**Calculated volume per atom, formation energy and effective hole mass: crystals that contain titanium**

In the unnamed code, we ran r2SCAN+rVV10 calculations on 7 crystals that contain titanium. The table holds the resulting volume per atom, formation energy and effective hole mass. The mean atomic mass follows from the formula of each crystal, so it is not a calculated result.

```
crystal	structure	volume per atom (Å³)	formation energy (eV/atom)	hole mass (mₑ)	mean atomic mass (u)
ZrTiCo2Sb2	P-4m2	17.540	-0.718	1.112	83
HfTiPb2O6	P4/mmm	13.022	-2.674	0.455	74
TiSnPb2O6	Fm-3m	12.741	-2.113	0.557	68
TiTl4SnF12	P-3m1	15.922	-2.758	1.679	67
ZrTiPb2O6	I4/m	13.025	-2.668	0.663	65
NaSrLaTi4PbO12	P-42m	11.726	-3.214	0.933	42
Ba2CaTi3O9	P-3m1	12.216	-3.468	1.168	40
```

The largest volume per atom in the table belongs to ZrTiCo2Sb2 and the smallest volume per atom to NaSrLaTi4PbO12. As a tendency, a crystal with a higher mean atomic mass also has a larger volume per atom.

Not every pair fits. Take HfTiPb2O6 (mean atomic mass 74 u, volume per atom 13.022 Å³) and TiTl4SnF12 (mean atomic mass 67 u, volume per atom 15.922 Å³): HfTiPb2O6 has the higher mean atomic mass, yet its volume per atom is smaller. The tendency is broken once more by TiSnPb2O6 and ZrTiPb2O6. Although the mean atomic mass of TiSnPb2O6 is higher (68 u against 65 u), the volume per atom of TiSnPb2O6 is smaller, with 12.741 Å³ against 13.025 Å³. A close mean atomic mass does not mean a close volume per atom. For TiSnPb2O6, the mean atomic mass is 68 u and the volume per atom 12.741 Å³, for TiTl4SnF12 the mean atomic mass is 67 u and the volume per atom 15.922 Å³.